### Crystals that contain platinum compared by maximum instantaneous d-shell moment and maximum lasting d-shell moment

The table lists the maximum instantaneous d-shell moment and maximum lasting d-shell moment of 17 crystals that contain platinum, calculated with PBEsol+DMFT in w2dynamics 1.1.5 on the bands of Quantum ESPRESSO 7.5. Before these calculations, the crystal structures were relaxed with r2SCAN. The calculations assume a paramagnet at 600 K.

| crystal | structure | max. instantaneous moment of a d shell (μB) | max. lasting moment of a d shell (μB) |
|---|---|---|---|
| Ni3PtSi8 | Pm-3m | 0.97 | 0.000 |
| Al4Ni3Pt | Cmmm | 0.93 | 0.050 |
| CoPtSiGe | Pmc2_1 | 1.34 | 0.068 |
| Co3PtSi4 | R3 | 1.32 | 0.095 |
| MgNbPt2 | P4/mmm | 1.73 | 0.100 |
| PdPt3 | Cmmm | 0.76 | 0.103 |
| PtIrWMo | Pmmm | 1.74 | 0.119 |
| NiPt | P4/mmm | 1.07 | 0.324 |
| Ni6PtSn | P4/mmm | 1.06 | 0.361 |
| Al7Co5Pt2 | P2/m | 1.35 | 0.390 |
| NiPt4 | I4/m | 1.05 | 0.428 |
| Al2NiPt5 | I4/mmm | 1.04 | 0.451 |
| V2Zn5Pt | C222 | 2.90 | 2.309 |
| Fe2PtPb | F-43m | 2.86 | 2.726 |
| Fe2NiPt5 | I4/mmm | 3.01 | 2.865 |
| FePt3 | Cu3Au type | 3.06 | 2.920 |
| MnPtO2 | R-3m | 3.99 | 3.888 |

At 3.888 μB, the maximum lasting d-shell moment of MnPtO2 is the largest. At 0.000 μB, that of Ni3PtSi8 is the smallest. Where the maximum instantaneous d-shell moment is larger, the maximum lasting d-shell moment tends to be larger as well. MgNbPt2 breaks this tendency: its maximum instantaneous d-shell moment is larger than that of Al2NiPt5 (1.73 μB against 1.04 μB), yet its maximum lasting d-shell moment is smaller (0.100 μB against 0.451 μB). The 3 crystals that contain iron have a mean maximum lasting d-shell moment of 2.837 μB, the others one of 0.620 μB.